In a series of Quantum ESPRESSO calculations with PBEsol, the change in volume per atom, distance to the site's neighbours and maximum gap near the Fermi level were determined for 8 point defects in crystals that contain niobium, and the table summarizes the outcome.

\begin{tabular}{lrrrrr}
\hline
crystal & crystal structure & defect & change in volume (\%) & mean distance to neighbours (Å) & max. gap near the Fermi level (eV) \\
\hline
NbCoPb & Imm2 & 25\% Fe, +3\% biaxial strain in the (110) plane & 0.3 & 2.6197 & 0.35 \\
NbCu3S4 & P-43m & 12.5\% P & 0.1 & 2.3275 & 1.45 \\
YNbO4 & P2\_1 & La-doped, cell of 24 atoms & 1.6 & 2.4143 & 2.42 \\
Ta2NbVO10 & Pm & 5\% N & 0.2 & 1.8760 & 0.90 \\
LiNbO3 & R3c & Ta-doped, cell of 40 atoms & 0.0 & 1.9943 & 3.51 \\
Ba4Nb2O9 & P6\_3/m & La-doped, cell of 30 atoms & -3.9 & 2.3654 & 3.44 \\
NbAu3Te4 & P-43m & Pb-doped, cell of 32 atoms & 6.0 & 3.0149 & 0.66 \\
LaYNb2O8 & C2 & 12.5\% P & 12.1 & 2.5061 & 0.84 \\
\hline
\end{tabular}

A general tendency emerges from the data, in that a smaller maximum gap near the Fermi level is usually found in crystals with a larger change in volume per atom. An exception to the trend appears when La-doped YNbO4 is compared with Ta2NbVO10 with 5% N. The change in volume per atom of La-doped YNbO4, 1.6 %, is larger than that of Ta2NbVO10 with 5% N, 0.2 %, and still its maximum gap near the Fermi level is larger, 2.42 eV against 0.90 eV.